For 11 crystals that contain selenium, the band gaps were computed at the mBJ level with VASP. The table gives the results. Structures used here come from earlier relaxations with PBEsol. The mean atomic mass column is computed from the chemical formula alone.

\begin{tabular}{lrrr}
\hline
crystal & structure & band gap (eV) & mean atomic mass (u) \\
\hline
Sn2Bi2Te4Se & Cm & 0.000 & 138 \\
Hg2SeS & Cm & 0.344 & 128 \\
Pb7Se5S2 & C2/m & 0.854 & 136 \\
MgSiSe3 & R-3 & 1.380 & 58 \\
Cd3Te2Se & P3m1 & 1.461 & 112 \\
Na6AsPSe8 & P-4 & 1.481 & 55 \\
Zn3Cd5Se7S & R3m & 1.964 & 84 \\
Cs2GaInSe4 & I-42m & 2.832 & 96 \\
BaSe & rock salt & 2.865 & 108 \\
Zn4CdSeS4 & R3m & 2.971 & 58 \\
Mg2SeS & Cm & 4.312 & 40 \\
\hline
\end{tabular}

- The band gap is largest for Mg2SeS at 4.312 eV and smallest for Sn2Bi2Te4Se at 0.000 eV.
- In most pairs of crystals, the one with the larger band gap has the lower mean atomic mass.
- An exception appears between BaSe (band gap 2.865 eV, mean atomic mass 108 u) and MgSiSe3 (band gap 1.380 eV, mean atomic mass 58 u). The band gap is larger for BaSe, but its mean atomic mass is higher.